Calculated reflectance at 589 nm and lattice parameter a for a set of crystals of space group Pm-3m

Calculations with GPAW at the PBEsol level supply the reflectance at 589 nm and lattice parameter a of the 6 crystals of space group Pm-3m assembled in the table. Only the mean atomic mass is independent of the calculations, being determined by the formula alone.

```
crystal,reflectance at 589 nm (%),mean atomic mass (u),a (Å)
Zn3PbSe4,51.5,89.9,5.513
Lu3ScSb4,44.3,132.1,5.944
Ca3SnO,40.7,51.0,4.783
ZnPb3Se4,52.5,125.4,5.936
Ca3SiO,40.8,32.9,4.667
NbCo2Ag,61.5,79.7,6.007
```

Taken together, the entries show the lattice parameter a growing with the reflectance at 589 nm in most cases, so that a higher reflectance at 589 nm mostly goes with a larger lattice parameter a. A counterexample is provided by Zn3PbSe4, whose reflectance at 589 nm is higher than that of Lu3ScSb4 (51.5 % against 44.3 %) while its lattice parameter a is smaller (5.513 Å against 5.944 Å). Of the crystals in the table, NbCo2Ag has the highest reflectance at 589 nm, at 61.5 %, while Ca3SnO has the lowest, at 40.7 %.